**Mean nearest-neighbour distance and longitudinal speed of sound for a set of crystals of space group Cm**

For 10 crystals of space group Cm, the mean nearest-neighbour distance and longitudinal speed of sound were calculated with r2SCAN, using the unnamed code, and are given in the following table. No calculation enters the mean atomic mass, which is given by the formula of each crystal. Not all of these crystals are necessarily accessible in practice. Calculations of this kind do not settle the question, and some of the crystals exist only on paper.

| crystal | mean nearest-neighbour distance (Å) | mean atomic mass (u) | longitudinal speed of sound (km/s) |
|---|---|---|---|
| AlGaInSb3 | 2.69 | 96 | 4.18 |
| AlGaInAs3 | 2.48 | 73 | 4.95 |
| ZrHf3Si8 | 2.56 | 71 | 6.06 |
| Si7Ge4Pb | 2.40 | 58 | 5.93 |
| Zr3HfSi8 | 2.56 | 56 | 6.83 |
| Li2GeSe3 | 2.34 | 54 | 3.13 |
| AlGaInP3 | 2.39 | 51 | 6.13 |
| Al2B4Sb2As3P | 2.18 | 50 | 6.57 |
| AlGaInN3 | 1.94 | 42 | 7.31 |
| Sc3AlGaInN6 | 2.16 | 36 | 8.39 |

The longitudinal speed of sound ranges from 3.13 km/s for Li2GeSe3 to 8.39 km/s for Sc3AlGaInN6. The mean atomic mass and the longitudinal speed of sound tend to move in opposite directions across the table. A counterexample is provided by ZrHf3Si8 and Li2GeSe3. The mean atomic mass is 71 u for ZrHf3Si8 and 54 u for Li2GeSe3, so that of ZrHf3Si8 is higher. The longitudinal speed of sound is 6.06 km/s for ZrHf3Si8 and 3.13 km/s for Li2GeSe3, so that of ZrHf3Si8 is higher. Along AlGaInN3 7.31 km/s, AlGaInP3 6.13 km/s, AlGaInAs3 4.95 km/s, AlGaInSb3 4.18 km/s, where only one element changes by descending one group of the periodic table, the longitudinal speed of sound decreases at every step.